Calculations with PBEsol in VASP 6.6.1 have now been completed for 12 crystals of space group P-3m1 that contain copper, and the table presents the resulting density of states near the Fermi level, elastic constant C44, shear modulus and minimum optical phonon frequency.

| crystal | DOS within 0.2 eV of the Fermi level (states/eV per atom) | C44 (GPa) | shear modulus (GPa) | min. optical phonon at Γ (cm⁻¹) |
|---|---|---|---|---|
| Ti3Cu2Mo | 1.083 | 34 | 41 | 92.53 |
| Al2CuRu3 | 1.076 | 90 | 107 | 131.62 |
| Co2Cu | 0.757 | 74 | 93 | 105.26 |
| NiCu2Ag | 0.531 | 42 | 56 | 62.89 |
| In2CuAg | 0.425 | 34 | 13 | 102.33 |
| In2CuAu | 0.420 | 37 | 18 | 96.62 |
| CuPdSb2 | 0.394 | 37 | 32 | 93.75 |
| CuPtSb2 | 0.348 | 34 | 34 | 74.98 |
| CuAuGe2 | 0.331 | 37 | 29 | 74.78 |
| Al3Cu2 | 0.250 | 50 | 50 | 124.29 |
| Al3NiCu2 | 0.206 | 53 | 58 | 110.50 |
| Al3NiCu | 0.187 | 87 | 86 | 97.53 |

In general, the higher the shear modulus, the higher the elastic constant C44, with some exceptions. Ti3Cu2Mo and In2CuAu form an exception: the higher shear modulus belongs to Ti3Cu2Mo (41 GPa, compared with 18 GPa), whereas its elastic constant C44 (34 GPa) is lower than that of In2CuAu (37 GPa). Among all entries, the shear modulus is highest for Al2CuRu3, with 107 GPa, and lowest for In2CuAg, with 13 GPa.